Set: 6 crystals of space group P4/mmm. Quantities: mean nearest-neighbour distance, band gap and effective electron mass. Source: r2SCAN calculations in GPAW. Mean atomic mass comes from the formula, not from the calculations.

| crystal | mean nearest-neighbour distance (Å) | band gap (eV) | mean atomic mass (u) | electron mass (mₑ) |
|---|---|---|---|---|
| NaTi2BiO6 | 2.081 | 2.41 | 42.4 | 0.736 |
| BaCaTi2O6 | 2.108 | 2.25 | 36.9 | 0.615 |
| LaLuAl2O6 | 2.004 | 3.73 | 46.4 | 0.517 |
| RbTlH2 | 2.983 | 0.68 | 73.0 | 0.234 |
| CsPbBrCl2 | 3.096 | 2.07 | 98.2 | 0.229 |
| CsSnIBr2 | 3.206 | 0.45 | 107.7 | 0.085 |

In most cases, where the mean nearest-neighbour distance is larger, the band gap is smaller. Not all pairs follow the trend. CsPbBrCl2 has a larger mean nearest-neighbour distance than RbTlH2 (3.096 Å vs. 2.983 Å). Its band gap is larger, though: 2.07 eV vs. 0.68 eV. Of all entries, LaLuAl2O6 shows the largest band gap, 3.73 eV. At the other end is CsSnIBr2, with 0.45 eV.